## Formation energy, birefringence, minimum direct gap and refractive index of crystals of three elements

The numbers in this table are calculated, not measured: formation energy, birefringence, minimum direct gap and refractive index for 12 crystals of three elements, from r2SCAN+D3(BJ)-ATM runs in the unnamed code.

| crystal | structure | formation energy (eV/atom) | birefringence, extraordinary less ordinary index | minimum direct gap (eV) | long-wavelength refractive index |
|---|---|---|---|---|---|
| Cs2SiF6 | Fm-3m | -3.453 | 0.0000 | 8.2 | 1.409 |
| Cs2SnF6 | Fm-3m | -3.021 | 0.0000 | 6.8 | 1.435 |
| MgTiO3 | P4mm | -3.006 | -0.0515 | 3.7 | 1.962 |
| LaAgO2 | P6_3/mmc | -2.373 | -0.0600 | 3.4 | 2.119 |
| LiTaO3 | R3c | -2.970 | 0.0107 | 4.4 | 2.153 |
| TiSnO4 | I-4m2 | -2.544 | -0.0618 | 3.1 | 2.196 |
| KNbO3 | R3m | -2.809 | -0.0911 | 3.6 | 2.221 |
| CaTiO3 | P4mm | -3.434 | -0.1029 | 3.3 | 2.244 |
| ZrTiO4 | I-4m2 | -3.499 | -0.1296 | 2.9 | 2.253 |
| YAuO2 | R-3m | -2.465 | -0.1152 | 3.0 | 2.269 |
| Zn3CdS4 | P-43m | -0.971 | 0.0000 | 2.3 | 2.339 |
| SrTiO3 | P4mm | -3.503 | -0.0266 | 2.7 | 2.357 |

There is a general tendency for a larger minimum direct gap to come with a lower refractive index. Not every pair follows it. For LiTaO3 the minimum direct gap is 4.4 eV and for MgTiO3 it is 3.7 eV, but the refractive index of LiTaO3 (2.153) is higher than that of MgTiO3 (1.962).